## Computed values for crystals that contain caesium: minimum direct gaps

The following table contains the minimum direct gaps of 9 crystals that contain caesium. None of the values are measured. They were obtained from calculations with B3LYP in VASP. All structures had first been relaxed using PBEsol, and these calculations start from the relaxed geometries. While the other quantities were calculated, the mean atomic mass is obtained simply from the formula.

<table>
<tr><th>crystal</th><th>structure</th><th>mean atomic mass (u)</th><th>minimum direct gap (eV)</th></tr>
<tr><td>CsKPtF6</td><td>F-43m</td><td>53.5</td><td>5.1</td></tr>
<tr><td>Cs2NaInCl6</td><td>Fm-3m</td><td>61.6</td><td>4.9</td></tr>
<tr><td>Cs2PdI6</td><td>Fm-3m</td><td>126.0</td><td>1.0</td></tr>
<tr><td>CsPbI3</td><td>cubic perovskite</td><td>144.2</td><td>2.4</td></tr>
<tr><td>CsAgO</td><td>I4/mmm</td><td>85.6</td><td>3.2</td></tr>
<tr><td>Cs2AgAuCl6</td><td>I4/mmm</td><td>78.3</td><td>1.6</td></tr>
<tr><td>Cs2NaSbCl6</td><td>Fm-3m</td><td>62.3</td><td>4.5</td></tr>
<tr><td>Cs2NaBiBr6</td><td>Fm-3m</td><td>97.7</td><td>4.5</td></tr>
<tr><td>CsCdCl3</td><td>R-3m</td><td>70.3</td><td>4.9</td></tr>
</table>

- Among the crystals in the table, CsKPtF6 has the largest minimum direct gap, at 5.1 eV, and Cs2PdI6 the smallest, at 1.0 eV.
- A larger minimum direct gap usually goes together with a lower mean atomic mass in this table.
- The comparison of Cs2NaBiBr6 with Cs2AgAuCl6 runs against this pattern. Although Cs2NaBiBr6 has a larger minimum direct gap (4.5 eV versus 1.6 eV), its mean atomic mass of 97.7 u is higher than that of Cs2AgAuCl6 (78.3 u).
- Grouping the table shows a difference in minimum direct gap: a mean of 4.6 eV for the 3 crystals that contain sodium, and 3.0 eV for the rest.